## Table of heat capacity at 300 K, shear modulus and transverse speed of sound for crystals of three elements

This table collects calculated heat capacity at 300 K, shear modulus and transverse speed of sound for 13 crystals of three elements. The method throughout is PET-OMAD-S, and the program is UPET 0.3.1.

```json
[
  {"crystal": "KNa7Se4", "structure": "P-43m", "isobaric heat capacity at 300 K (J/(K·mol of atoms))": 25, "shear modulus (GPa)": 11.39, "transverse speed of sound (km/s)": 2.09},
  {"crystal": "GeSnPb2", "structure": "P-4m2", "isobaric heat capacity at 300 K (J/(K·mol of atoms))": 24, "shear modulus (GPa)": 14.20, "transverse speed of sound (km/s)": 1.40},
  {"crystal": "Cd4Se3S", "structure": "Cm", "isobaric heat capacity at 300 K (J/(K·mol of atoms))": 24, "shear modulus (GPa)": 14.75, "transverse speed of sound (km/s)": 1.64},
  {"crystal": "ZnIn2Te4", "structure": "I-4", "isobaric heat capacity at 300 K (J/(K·mol of atoms))": 24, "shear modulus (GPa)": 16.17, "transverse speed of sound (km/s)": 1.66},
  {"crystal": "CaPb3Se4", "structure": "Pm-3m", "isobaric heat capacity at 300 K (J/(K·mol of atoms))": 25, "shear modulus (GPa)": 23.74, "transverse speed of sound (km/s)": 1.80},
  {"crystal": "BaMoO4", "structure": "I4_1/a", "isobaric heat capacity at 300 K (J/(K·mol of atoms))": 20, "shear modulus (GPa)": 23.93, "transverse speed of sound (km/s)": 2.19},
  {"crystal": "KBiS2", "structure": "R-3m", "isobaric heat capacity at 300 K (J/(K·mol of atoms))": 25, "shear modulus (GPa)": 24.37, "transverse speed of sound (km/s)": 2.24},
  {"crystal": "Zn4TeS3", "structure": "P-43m", "isobaric heat capacity at 300 K (J/(K·mol of atoms))": 23, "shear modulus (GPa)": 29.06, "transverse speed of sound (km/s)": 2.48},
  {"crystal": "KSbO3", "structure": "R-3", "isobaric heat capacity at 300 K (J/(K·mol of atoms))": 20, "shear modulus (GPa)": 32.22, "transverse speed of sound (km/s)": 2.68},
  {"crystal": "Ga3As2N", "structure": "I-4m2", "isobaric heat capacity at 300 K (J/(K·mol of atoms))": 23, "shear modulus (GPa)": 46.00, "transverse speed of sound (km/s)": 2.86},
  {"crystal": "InHO2", "structure": "Pmn2_1", "isobaric heat capacity at 300 K (J/(K·mol of atoms))": 16, "shear modulus (GPa)": 67.15, "transverse speed of sound (km/s)": 3.30},
  {"crystal": "MgCdO2", "structure": "P4/mmm", "isobaric heat capacity at 300 K (J/(K·mol of atoms))": 22, "shear modulus (GPa)": 70.12, "transverse speed of sound (km/s)": 3.40},
  {"crystal": "VRuN", "structure": "P4/nmm", "isobaric heat capacity at 300 K (J/(K·mol of atoms))": 20, "shear modulus (GPa)": 152.49, "transverse speed of sound (km/s)": 4.12}
]
```

Among these crystals the transverse speed of sound is highest for VRuN and lowest for GeSnPb2, with values of 4.12 km/s and 1.40 km/s. The transverse speed of sound and the shear modulus tend to go together here. Where the transverse speed of sound is higher, the shear modulus is mostly higher as well. Compare KNa7Se4 with Cd4Se3S: the transverse speed of sound of KNa7Se4 is higher (2.09 km/s against 1.64 km/s), while its shear modulus is lower (11.39 GPa against 14.75 GPa). This runs against the tendency. Averaged over the 3 crystals that contain selenium, the transverse speed of sound is 1.84 km/s, compared with 2.63 km/s for the rest.